Results for films with (001) faces: ionisation energy, minimum direct gap and electron affinity

The table below holds the ionisation energy, minimum direct gap and electron affinity of 8 films with (001) faces. All values were calculated with r2SCAN+D4 in VASP. All structures used here had previously been relaxed with r2SCAN.

\begin{tabular}{lrrrrr}
\hline
crystal & crystal structure & film & ionisation energy (eV) & minimum direct gap (eV) & electron affinity (eV) \\
\hline
MgH2(001) & rutile & 9.0 Å & 5.734 & 4.732 & 1.68 \\
CsI(001) & rock salt & 11.7 Å & 5.662 & 4.530 & 1.13 \\
NaHS(001) & P2\_1/m & 11.6 Å & 5.472 & 4.016 & 1.50 \\
BaCeO3(001) & Pnma & 12.4 Å & 5.321 & 2.296 & 3.03 \\
LiInSi2O6(001) & C2/c & 7.6 Å & 6.253 & 2.148 & 4.11 \\
YbTe(001) & rock salt & 9.3 Å & 4.891 & 2.006 & 2.88 \\
NaMgSb(001) & P4/nmm & 7.6 Å & 3.269 & 1.797 & 1.50 \\
InAs(001) & Pa-3 & 11.1 Å & 5.003 & 0.617 & 4.39 \\
\hline
\end{tabular}

On the whole, the ionisation energy rises with the minimum direct gap, though not in every case. An exception is CsI(001): its minimum direct gap is larger than that of LiInSi2O6(001) (4.530 eV against 2.148 eV), yet its ionisation energy is lower (5.662 eV against 6.253 eV). Of the crystals listed, MgH2(001) has the largest minimum direct gap, at 4.732 eV, and InAs(001) the smallest minimum direct gap, at 0.617 eV.